Crystals that contain titanium: minimum direct gap, density and mean nearest-neighbour distance

In the table below, 12 crystals that contain titanium are listed together with their minimum direct gap, density and mean nearest-neighbour distance, which were calculated with LDA using ABINIT.

```
crystal	minimum direct gap (eV)	density (g/cm³)	mean nearest-neighbour distance (Å)
ZrTiSn2S2O4 (I4mm)	1.2	5.143	2.1261
BaTiO3 (P4mm)	2.1	6.304	2.0806
Ba2ZrTiO6 (Fm-3m)	2.4	6.421	2.1508
TiO2 (I4_1/amd)	2.5	4.015	1.9108
SrTi2PbO6 (Fm-3m)	2.0	6.978	2.0944
TiSi2O6 (C222)	4.4	2.421	1.6246
TiO2 (P3_221)	3.6	2.309	1.7916
Ca2ZrTiS2O4 (I4mm)	2.2	3.689	2.0947
TiRuTe (half-Heusler)	1.4	8.388	2.6099
ZrTi3O8 (P2/m)	2.1	4.725	1.9486
MgTiO3 (P4mm)	3.2	3.415	1.8615
BaTiO3 (cubic perovskite)	1.9	6.341	2.1321
```

For most entries, a larger mean nearest-neighbour distance is accompanied by a smaller minimum direct gap. This does not hold for Ba2ZrTiO6 and SrTi2PbO6. The mean nearest-neighbour distance of Ba2ZrTiO6 is larger (2.1508 Å against 2.0944 Å), but its minimum direct gap is larger (2.4 eV against 2.0 eV). The largest minimum direct gap in the table is found for TiSi2O6 (4.4 eV), the smallest for ZrTiSn2S2O4 (1.2 eV).